## Crystals of space group R-3c that contain carbon: band gaps

Here we look at 6 crystals of space group R-3c that contain carbon. Their band gaps were calculated with r2SCAN, using the unnamed code, and are collected in the table. These calculations start from structures that had already been relaxed with PBEsol. Unlike the other columns, the mean atomic mass comes straight from the formula and not from the calculations.

```
crystal	band gap (eV)	mean atomic mass (u)
Ni3C	0.000	47
Fe3C	0.000	45
In2C3N6	2.618	32
NiCO3	2.525	24
Ga2C3N6	2.256	24
FeCO3	0.000	23
```

Comparing the band gap and the mean atomic mass column, we find no clear trend between them.